For 9 crystals of space group R3m that contain carbon, r2SCAN+rVV10 calculations in the unnamed code yield the volume per atom and formation energy shown in the table.

```json
[
  {"crystal": "Nb4WCN4", "volume per atom (Å³)": 10.7, "formation energy (eV/atom)": -0.85},
  {"crystal": "HfSi6C7", "volume per atom (Å³)": 11.0, "formation energy (eV/atom)": -0.26},
  {"crystal": "Si6GeC7", "volume per atom (Å³)": 10.5, "formation energy (eV/atom)": -0.26},
  {"crystal": "Si4GeC3", "volume per atom (Å³)": 13.3, "formation energy (eV/atom)": 0.02},
  {"crystal": "SiSnPbC", "volume per atom (Å³)": 19.7, "formation energy (eV/atom)": 0.18},
  {"crystal": "HfSiSnC", "volume per atom (Å³)": 17.2, "formation energy (eV/atom)": 0.22},
  {"crystal": "NbSnPbC", "volume per atom (Å³)": 22.5, "formation energy (eV/atom)": 0.29},
  {"crystal": "Si3Ge2Sn2C3", "volume per atom (Å³)": 16.1, "formation energy (eV/atom)": 0.34},
  {"crystal": "VSbC2", "volume per atom (Å³)": 16.7, "formation energy (eV/atom)": 0.67}
]
```

A larger volume per atom usually goes with a higher formation energy in this set. Compare SiSnPbC and Si3Ge2Sn2C3. The volume per atom of SiSnPbC is larger, 19.7 Å³ against 16.1 Å³, yet its formation energy of 0.18 eV/atom is lower than the 0.34 eV/atom of Si3Ge2Sn2C3. The 4 crystals that contain tin have a mean volume per atom of 18.9 Å³, the others 12.4 Å³.